## Crystals of space group I4_1md: mean nearest-neighbour distance and maximum zone-centre phonon frequency without LO shift

Here are 14 crystals of space group I4_1md with their mean nearest-neighbour distance and maximum zone-centre phonon frequency without LO shift. These values come from MACE-MPA-0 calculations run in MACE. The mean atomic mass column needs no calculation at all, since the formula fixes it.

| crystal | mean atomic mass (u) | mean nearest-neighbour distance (Å) | max. phonon at Γ, no LO shift (cm⁻¹) |
|---|---|---|---|
| WP | 107 | 2.4435 | 385 |
| TiVO4 | 27 | 1.9336 | 737 |
| GePbO4 | 57 | 1.9444 | 681 |
| NbP | 62 | 2.5189 | 280 |
| LaMgSi | 64 | 2.8424 | 344 |
| MnMoB2 | 43 | 2.0296 | 740 |
| ReMoB2 | 76 | 2.0649 | 650 |
| HfVO4 | 49 | 1.9551 | 761 |
| W2Si3Ge | 87 | 2.6137 | 385 |
| TiRuO4 | 35 | 1.9474 | 719 |
| ZrHfO4 | 56 | 2.1004 | 736 |
| TaP | 106 | 2.5016 | 335 |
| TiSiN | 30 | 1.9848 | 512 |
| NbSiO4 | 31 | 1.8135 | 779 |

There is a general tendency for the maximum zone-centre phonon frequency without LO shift to be lower when the mean nearest-neighbour distance is larger, but it is a tendency, not a strict rule. MnMoB2 and GePbO4 go against the trend. The mean nearest-neighbour distance is larger for MnMoB2 (2.0296 Å versus 1.9444 Å), but the maximum zone-centre phonon frequency without LO shift of MnMoB2 (740 cm⁻¹) is higher than that of GePbO4 (681 cm⁻¹).

The largest mean nearest-neighbour distance in the table belongs to LaMgSi (2.8424 Å). The smallest belongs to NbSiO4 (1.8135 Å). Although TiRuO4 and TiSiN nearly match in mean nearest-neighbour distance (1.9474 Å, 1.9848 Å), their maximum zone-centre phonon frequency without LO shift values of 719 cm⁻¹ and 512 cm⁻¹ are clearly apart.